Crystals that contain tin: bulk modulus and elastic constant C44

The data set covers 11 crystals that contain tin. For each crystal it gives bulk modulus and elastic constant C44, calculated with SevenNet-0 using SevenNet.

```
crystal               bulk modulus (GPa)  C44 (GPa)
SnO2 (rutile)                      167.8       74.3
MgPt4Sn (F-43m)                    160.9       32.2
SnC (zinc blende)                  157.1       98.2
GaFe6Sn (P4/mmm)                   153.6       84.0
Sr3HfSn2O9 (P4/mmm)                147.0       73.1
Sr2ZrSnO6 (P4mm)                   138.8       27.4
LiSn2BiO6 (R3)                     104.5       54.2
Au5PdSn6 (P-3m1)                    69.8       12.7
Sn6O (P-31m)                        67.2       11.0
Mg2Sn (antifluorite)                37.1       17.4
KTlSnF6 (P3m1)                      23.8        7.6
```

The elastic constant C44 ranges from 7.6 GPa for KTlSnF6 to 98.2 GPa for SnC. Where the elastic constant C44 is higher, the bulk modulus is usually higher too. Compare SnC with SnO2. The elastic constant C44 of SnC, 98.2 GPa, is higher than the 74.3 GPa of SnO2. The bulk modulus of SnC, 157.1 GPa, is lower than the 167.8 GPa of SnO2. This goes against the tendency.